The values in the table were obtained from SCAN+rVV10 calculations in VASP and cover the minimum direct gap, electron affinity and ionisation energy of 8 films that contain oxygen. All structures used here had first been relaxed with HSE06.

```
crystal           crystal structure    film  minimum direct gap (eV)  electron affinity (eV)  ionisation energy (eV)
GeO2(101)                  P4_12_12  12.3 Å                     3.75                     5.1                     8.8
ZnGeO3(001)                    Pnma  10.0 Å                     2.05                     5.5                     7.3
TaGaO4(001)                    P2/c  12.4 Å                     3.45                     3.8                     7.2
Bi2SeO6(110)                   Ccce   5.3 Å                     3.44                     3.3                     6.7
CaSnO3(11-20)                   R-3  11.0 Å                     2.85                     3.7                     6.6
Sr2ScBiO6(11-20)                R-3  11.6 Å                     1.78                     4.5                     6.2
LaBiO4(001)                    C2/c  10.3 Å                     1.25                     4.8                     6.0
Ca2PtO4(100)                   Pbam  11.4 Å                     0.76                     3.8                     4.4
```

A larger minimum direct gap tended to go with a higher ionisation energy in this set. Against this tendency, Bi2SeO6(110) had a larger minimum direct gap than ZnGeO3(001) (3.44 eV against 2.05 eV) but an ionisation energy that was lower (6.7 eV against 7.3 eV). In this set, the minimum direct gap was largest for GeO2(101), with 3.75 eV, and smallest for Ca2PtO4(100), with 0.76 eV.